# Crystals that contain oxygen and their effective electron mass and band gap

The table below lists effective electron mass and band gap for 14 crystals that contain oxygen. All values were calculated with mBJ in VASP 6.6.1. The geometries come from an earlier relaxation with r2SCAN. That is not the method behind the values here.

```
crystal     structure  electron mass (mₑ)  band gap (eV)
Ba2Sn3PbO9     P4/mmm               0.289            2.7
Zn3CdO4            Pm               0.312            2.1
SiGe2SnO8        Cmmm               0.325            3.6
ZrGe3O8          C2/m               0.390            3.8
Mg4ZnCdO6          Pm               0.395            4.3
MgHfIn2O6       P-3m1               0.452            3.0
Al4AgAu3O8       Imm2               0.624            1.2
WSe3O12           R-3               0.702            2.2
Ba2Cl2O          Cmmm               0.716            4.1
BaCaHf2O6        I4mm               0.738            5.1
Ca2ZrTiO6      P4/mmm               0.774            3.4
LiLaTi2O6       I-42m               0.960            3.0
Cu5Au3O4           C2               1.106            0.5
LuYSi2O7         C2/c               2.078            7.1
```

LuYSi2O7 has the largest effective electron mass in the table, at 2.078 mₑ. Ba2Sn3PbO9 has the smallest, at 0.289 mₑ. Effective electron mass and band gap don't seem to be related here in any clear way.